Minimum direct gaps for crystals of space group R-3m

Here are minimum direct gaps for 10 crystals of space group R-3m. The calculations used PBE0@PBE and were carried out in GPAW 26.7.0. The input structures had been relaxed with PBE. The mean atomic mass is derived from the formula, not from the calculations.

```
crystal	minimum direct gap (eV)	mean atomic mass (u)
MgCdS2	3.21	50
Sr2SeO	3.87	68
Ba2HgB2O6	3.97	54
KLuS2	5.07	70
Cs2IBr	5.56	118
Sr2TeO	2.48	80
SnPbCl4	4.82	78
KYS2	4.93	48
HfSi5N8	3.92	31
Sr2SO	4.78	56
```

Knowing the mean atomic mass of a crystal here says little about its minimum direct gap.